### Computed density and volume per atom of crystals of space group Pmmm that contain oxygen

Calculations with PET-OMat-S in UPET 0.3.1 supplied the density and volume per atom of the 14 crystals of space group Pmmm that contain oxygen shown in the table. The mean atomic mass is given by the composition alone and requires no calculation of the crystal.

```
crystal        mean atomic mass (u)  density (g/cm³)  volume per atom (Å³)
ZrHf3O8                        62.9            9.543                  10.9
Hf4SiGeSn2O16                  54.5            7.728                  11.7
TaNbO4                         56.3            7.698                  12.1
TiTaO4                         48.8            7.065                  11.5
HfTi2TaO8                      48.6            6.945                  11.6
TaNb3O8                        49.0            6.652                  12.2
WSi2GeO8                       36.7            6.318                   9.7
Ba2LaNi3O7                     54.0            6.246                  14.3
SiSn3O8                        42.7            6.163                  11.5
HfTi2MoO8                      41.5            5.958                  11.6
HfTi2NbO8                      41.3            5.873                  11.7
ZrHfSi2O8                      37.8            5.867                  10.7
SnSiO4                         35.1            5.588                  10.4
SiGe3O8                        31.2            5.550                   9.3
```

Among the crystals listed, Ba2LaNi3O7 has the largest volume per atom, at 14.3 Å³, and SiGe3O8 the smallest volume per atom, at 9.3 Å³. The mean atomic mass and the volume per atom tend to rise together in this table. ZrHf3O8 has a higher mean atomic mass than HfTi2NbO8 (62.9 u against 41.3 u), yet its volume per atom is smaller, at 10.9 Å³ against 11.7 Å³. A close match in mean atomic mass between Hf4SiGeSn2O16 (54.5 u) and Ba2LaNi3O7 (54.0 u) does not extend to the volume per atom, which is 11.7 Å³ and 14.3 Å³ respectively. The mean volume per atom is 10.2 Å³ for the 3 crystals that contain germanium and 11.7 Å³ for all other crystals in the table.